Results for crystals that contain lead: density and volume per atom

For 6 crystals that contain lead, the density and volume per atom were calculated with r2SCAN using VASP. The results are tabulated below. Unlike the other columns, the mean atomic mass followed directly from the formula.

```
crystal      structure  mean atomic mass (u)  density (g/cm³)  volume per atom (Å³)
Zr2SnPbO6         Pmm2                 60.44             6.90                 14.54
LiAuPbN2         P-4m2                 87.82             9.63                 15.15
Mn3Pb             P4mm                 93.00             8.62                 17.91
FeSnPb            Ima2                127.25             9.84                 21.47
Sn2Pb3Te4Se        R3m                144.84             7.35                 32.72
BaPb2             Pnma                183.91             7.89                 38.72
```

Of the crystals in the table, BaPb2 had the largest volume per atom (38.72 Å³) and Zr2SnPbO6 the smallest volume per atom (14.54 Å³). The order of the crystals by mean atomic mass matched their order by volume per atom in every place.